# Calculated ionisation energy, minimum direct gap and electron affinity of films with (110) faces

This table gives calculated values of the ionisation energy, minimum direct gap and electron affinity for 12 films with (110) faces. The calculations were carried out with WC in GPAW. The crystal structures were relaxed beforehand with a different method, PBE.

```
crystal      crystal structure    film  ionisation energy (eV)  minimum direct gap (eV)  electron affinity (eV)
K2BrCl(110)             P4/mmm  13.1 Å                   6.116                      4.6                     1.5
ZrHfO4(110)             I4_1/a   7.2 Å                   5.993                      3.6                     2.4
GaAs(110)          zinc blende   4.1 Å                   5.178                      1.8                     3.6
GaP(110)           zinc blende  11.7 Å                   5.317                      1.8                     4.1
GaN(110)           zinc blende   6.4 Å                   5.856                      1.8                     4.3
SiO2(110)               C222_1  13.1 Å                   6.188                      1.7                     4.5
ZnTe(110)          zinc blende  10.9 Å                   5.213                      1.6                     3.6
PbS(110)             rock salt   8.5 Å                   4.568                      1.4                     3.2
BP(110)            zinc blende   8.0 Å                   5.519                      1.1                     5.0
Pb2SeS(110)             P4/mmm  12.2 Å                   4.551                      1.0                     3.5
ZnSe2(110)                Pa-3   6.7 Å                   5.022                      0.7                     4.4
InAs(110)          zinc blende  10.9 Å                   4.869                      0.5                     4.3
```

The values of minimum direct gap span the interval between InAs(110), at 0.5 eV, and K2BrCl(110), at 4.6 eV. In general, the ionisation energy is higher where the minimum direct gap is larger, with some exceptions. Not every pair follows this rule. With 1.8 eV against 1.1 eV, GaAs(110) has a larger minimum direct gap than BP(110), but its ionisation energy is lower: 5.178 eV compared with 5.519 eV.